Let me start with what is in the table: 10 point defects in crystals that contain molybdenum and their maximum shift of a host atom, density of states near the Fermi level and outward shift of the neighbours, each value from an unnamed-code calculation with PBE.

| crystal | crystal structure | defect | max. shift of a host atom (Å) | DOS within 0.4 eV of the Fermi level (states/eV per atom) | mean outward shift of neighbours (Å) |
|---|---|---|---|---|---|
| Ru6WMo | Amm2 | Ru-on-W antisite, −4.5% biaxial strain in the (11-20) plane, cell of 32 atoms | 0.030 | 0.88 | 0.0 |
| MoTe2 | – | Te vacancy (site 2 of 2), sheet, cell of 35 atoms | 0.136 | 0.32 | 0.1 |
| W2MoSi6 | Fmmm | Si vacancy (next to 3 Mo, 5 Si and 2 W), cell of 26 atoms | 0.124 | 0.35 | 0.0 |
| WMoSi2Ge2 | Amm2 | Si vacancy (next to 3 Ge, 3 Mo, 2 Si and 2 W), cell of 35 atoms | 0.208 | 0.33 | 0.0 |
| NbMoN2 | P3m1 | Mo vacancy (site 2 of 2), cell of 31 atoms | 0.127 | 0.36 | 0.0 |
| NbAl10Mo | R-3 | Al-on-Mo antisite, cell of 48 atoms | 0.101 | 0.28 | 0.1 |
| Ti4Mo4C5 | Cm | C vacancy (site 1 of 4), cell of 25 atoms | 0.073 | 0.62 | 0.0 |
| HfMoN2 | P-6m2 | Mo vacancy, cell of 31 atoms | 0.348 | 0.48 | 0.2 |
| Zr2NbMoC4 | C2/m | C vacancy (next to 2 Mo, 1 Nb and 3 Zr), cell of 31 atoms | 0.189 | 0.35 | 0.1 |
| NiMoP2 | P6_3/mmc | Mo-on-P antisite, cell of 32 atoms | 0.258 | 0.39 | 0.2 |

Of all the crystals here, the Ru-on-W antisite in Ru6WMo gives the highest density of states near the Fermi level, 0.88 states/eV per atom, and the Al-on-Mo antisite in NbAl10Mo the lowest density of states near the Fermi level, 0.28 states/eV per atom. There is no obvious connection in this table between the maximum shift of a host atom of a crystal and its density of states near the Fermi level.